Computed mean nearest-neighbour distance, band gap, ionisation energy and electron affinity for films that contain titanium

The 6 films that contain titanium in the table below were treated with PBEsol in VASP, and their calculated mean nearest-neighbour distance, band gap, ionisation energy and electron affinity are listed.

```
crystal          crystal structure                    film  mean nearest-neighbour distance (Å)  band gap (eV)  ionisation energy (eV)  electron affinity (eV)
HfTiO4(110)                 I4_1md                   9.4 Å                               1.8866            2.9                    7.60                   4.665
TiSnO4(100)                  I-4m2                   5.8 Å                               1.9172            2.2                    6.44                   4.286
TiO2(110)                 I4_1/amd                   4.0 Å                               1.8248            1.9                    6.02                   4.167
TiWO4(100)                  Pmn2_1                   5.7 Å                               1.8456            0.3                    4.22                   3.926
TiCoBi(110)           half-Heusler                   8.4 Å                               2.4004            0.2                    4.26                   4.014
MgTi2SnO6(0001)                  –  9 Å, Sn at the surface                               1.9155            2.8                    5.84                   3.003
```

Values of the band gap range from 0.2 eV for TiCoBi(110) to 2.9 eV for HfTiO4(110). The band gap and the ionisation energy broadly increase together across the table. This tendency is not without exceptions. TiWO4(100) has a larger band gap than TiCoBi(110) (0.3 eV against 0.2 eV), yet its ionisation energy is lower (4.22 eV against 4.26 eV).